Here are surface energy and mean nearest-neighbour distance for 15 films that contain titanium. Every value was calculated with PET-MAD-S 1.6, using UPET.

```
crystal         crystal structure    film  surface energy (J/m²)  mean nearest-neighbour distance (Å)
Ti3WC4(11-20)                R-3m   7.6 Å                  3.589                               2.0779
ZrTi4N5(100)                 C2/m   4.4 Å                  2.968                               1.9466
TiVCo2Si2(100)             Pmn2_1   3.6 Å                  2.743                               2.2697
TiNbAlC(11-20)             P6_3mc   6.2 Å                  2.680                               2.2183
ZrTiSi2(010)               Pmc2_1  10.3 Å                  2.383                               2.5056
TiAl5Ru6(010)                Cmmm  12.7 Å                  2.363                               2.5677
TiNiGe(100)                  Pnma   6.2 Å                  2.330                               2.3557
TiMoN2(10-10)               P-3m1   9.9 Å                  1.916                               2.0864
HfTiC2(110)                P4/mmm   4.5 Å                  1.907                               2.1357
Ti2SiGe(010)               P2_1/m   5.4 Å                  1.805                               2.4882
Ti2WSi6(100)                 C2/m   8.1 Å                  1.605                               2.4775
TiAl2Cu(110)               P4/mmm   6.0 Å                  1.599                               2.5939
HfTi2N3(110)               I4/mmm   6.5 Å                  1.414                               2.0796
TiTaS2(100)                  Imm2   4.9 Å                  1.355                               2.4491
TiWO4(001)                 P2_1/c   5.0 Å                  1.229                               1.8648
```

TiAl2Cu(110) has the largest mean nearest-neighbour distance here (2.5939 Å), and TiWO4(001) the smallest (1.8648 Å). For these crystals, knowing the mean nearest-neighbour distance tells you little about the surface energy. Ti3WC4(11-20) and TiMoN2(10-10) have nearly the same mean nearest-neighbour distance (2.0779 Å and 2.0864 Å), yet their surface energy differs clearly, 3.589 J/m² against 1.916 J/m².